What follows are calculated volume per atom and density for 17 crystals that contain hydrogen. I did the calculations in VASP at the PBE level. I added the mean atomic mass for comparison, but it comes straight from the formula rather than from the calculations.

| crystal | structure | volume per atom (Å³) | mean atomic mass (u) | density (g/cm³) |
|---|---|---|---|---|
| MoH2 | F-43m | 6.8 | 32.7 | 7.9 |
| CuMoH6 | F-43m | 7.4 | 20.7 | 4.6 |
| MnH4 | P-3m1 | 8.0 | 11.8 | 2.4 |
| MoH3 | P-1 | 8.8 | 24.7 | 4.7 |
| Hf3H8 | Pm-3m | 9.1 | 49.4 | 9.0 |
| Ta2H5 | I-4m2 | 9.7 | 52.4 | 9.0 |
| TiIn2H6 | Fm-3m | 10.3 | 31.5 | 5.1 |
| BeH2 | Cmme | 10.5 | 3.7 | 0.6 |
| Hf4Si4HO16 | C2 | 10.6 | 43.3 | 6.8 |
| Hf3H4 | P-3m1 | 11.0 | 77.1 | 11.6 |
| Be2H3Br | R-3m | 12.1 | 16.8 | 2.3 |
| ScH3Br2 | P6/mmm | 14.3 | 34.6 | 4.0 |
| Ga2H | Pn-3m | 14.7 | 46.8 | 5.3 |
| Ga2H | rutile | 15.4 | 46.8 | 5.0 |
| SnH | P4/nmm | 16.4 | 59.9 | 6.0 |
| In2SiH2 | P4/mmm | 17.9 | 51.9 | 4.8 |
| Ca3GeBiH4 | P6/mmm | 25.1 | 45.1 | 3.0 |

As far as I can see, density and mean atomic mass tend to rise together here. Compare MoH2 with In2SiH2. The density of MoH2 is 7.9 g/cm³, that of In2SiH2 4.8 g/cm³, but the mean atomic mass of MoH2, 32.7 u, is lower than that of In2SiH2, 51.9 u. Although the atoms of In2SiH2 are heavier than those of MoH2, each takes up more room (17.9 Å³ against 6.8 Å³), and that is why In2SiH2 is the less dense of the two.